## Point defects in crystals that contain tellurium, change in volume per atom, maximum gap near the Fermi level and distance to the site's neighbours

The table gives change in volume per atom, maximum gap near the Fermi level and distance to the site's neighbours for 6 point defects in crystals that contain tellurium, calculated with r2SCAN in GPAW 26.7.0.

```
crystal     crystal structure                      defect  change in volume (%)  max. gap near the Fermi level (eV)  mean distance to neighbours (Å)
ZnTe              zinc blende  Ag-doped, cell of 32 atoms                   0.5                                1.73                             2.73
Mg2ZnCdTe4                 Cm                      25% In                   2.3                                0.95                             2.95
Cd2TeSe                   R3m  Hg-doped, cell of 28 atoms                   0.2                                0.57                             2.78
GaAgTe2                 I-42d                      25% Hg                   2.0                                0.57                             2.81
CdTe                 wurtzite                      25% Al                  −2.0                                0.51                             2.75
Cd3Hg2Te5                 R3m  Sb-doped, cell of 30 atoms                  −0.4                                0.22                             2.75
```

A larger change in volume per atom tends to go with a larger maximum gap near the Fermi level, though not without exceptions. Mg2ZnCdTe4 with 25% In and Ag-doped ZnTe go against this tendency. The change in volume per atom of Mg2ZnCdTe4 with 25% In is 2.3 % and that of Ag-doped ZnTe is 0.5 %, but the maximum gap near the Fermi level of Mg2ZnCdTe4 with 25% In, 0.95 eV, is smaller than that of Ag-doped ZnTe, 1.73 eV. The largest maximum gap near the Fermi level is that of Ag-doped ZnTe, at 1.73 eV, and the smallest is that of Sb-doped Cd3Hg2Te5, at 0.22 eV.